The table lists the mean nearest-neighbour distance, density, bulk modulus and shear modulus of 10 crystals that contain aluminium, calculated with PBEsol in the unnamed plane-wave code.

```
crystal        structure  mean nearest-neighbour distance (Å)  density (g/cm³)  bulk modulus (GPa)  shear modulus (GPa)
ScAlN2             P-4m2                               1.9666            3.379               169.0                 58.2
Al3SbAsP            Pmm2                               2.4392            3.573                69.0                 37.1
LiAl10CuO16         P2/m                               1.8365            3.898               209.3                108.2
V2ZnAl5             Cmmm                               2.6311            4.379               127.9                 99.0
ScAl2Ga3As6         P31m                               2.4642            4.434                67.0                 26.1
Al2CuO4           spinel                               1.9175            4.572               198.9                 50.3
YAl6GaIn4N12          P1                               1.9485            5.203               163.8                 75.0
ThAl8Ni4          I4/mmm                               2.5862            6.012               135.0                 87.0
AlCu3         Cu3Au type                               2.5682            7.542               152.6                 54.3
AlInBi2             Amm2                               3.0328            8.541                51.8                 24.8
```

Where the mean nearest-neighbour distance is larger, the bulk modulus is usually lower. V2ZnAl5 and ScAl2Ga3As6 run against this tendency: V2ZnAl5 has the larger mean nearest-neighbour distance (2.6311 Å against 2.4642 Å), yet its bulk modulus is higher (127.9 GPa against 67.0 GPa). At 3.0328 Å, the mean nearest-neighbour distance of AlInBi2 is the largest in the set. That of LiAl10CuO16, 1.8365 Å, is the smallest.